**Table of lattice parameter c, mean nearest-neighbour distance, effective electron mass and band gap for crystals of space group P-42m**

The table below lists the lattice parameter c, mean nearest-neighbour distance, effective electron mass and band gap of 7 crystals of space group P-42m, calculated with LAK in VASP 6.6.1.

```json
[
  {"crystal": "ZrHf2GeO8", "c (Å)": 5.095, "mean nearest-neighbour distance (Å)": 1.9686, "electron mass (mₑ)": 1.8, "band gap (eV)": 4.4},
  {"crystal": "ZrHf2SiO8", "c (Å)": 5.047, "mean nearest-neighbour distance (Å)": 1.8988, "electron mass (mₑ)": 2.4, "band gap (eV)": 4.3},
  {"crystal": "ZrHf2TiO8", "c (Å)": 5.113, "mean nearest-neighbour distance (Å)": 2.0043, "electron mass (mₑ)": 2.2, "band gap (eV)": 3.9},
  {"crystal": "LiTaCu2S4", "c (Å)": 6.027, "mean nearest-neighbour distance (Å)": 2.3511, "electron mass (mₑ)": 1.1, "band gap (eV)": 2.1},
  {"crystal": "LiTaCu2Se4", "c (Å)": 6.237, "mean nearest-neighbour distance (Å)": 2.4760, "electron mass (mₑ)": 1.0, "band gap (eV)": 1.8},
  {"crystal": "Li2VCuS4", "c (Å)": 5.410, "mean nearest-neighbour distance (Å)": 2.2660, "electron mass (mₑ)": 2.3, "band gap (eV)": 1.5},
  {"crystal": "LiTaCu2Te4", "c (Å)": 6.673, "mean nearest-neighbour distance (Å)": 2.6711, "electron mass (mₑ)": 0.9, "band gap (eV)": 1.3}
]
```

The band gap is largest for ZrHf2GeO8 and smallest for LiTaCu2Te4, at 4.4 eV and 1.3 eV respectively. A larger band gap mostly goes with a smaller mean nearest-neighbour distance in this table. The trend does not hold for every pair. ZrHf2GeO8 has the larger band gap (4.4 eV against 4.3 eV), yet its mean nearest-neighbour distance is larger than that of ZrHf2SiO8 (1.9686 Å against 1.8988 Å).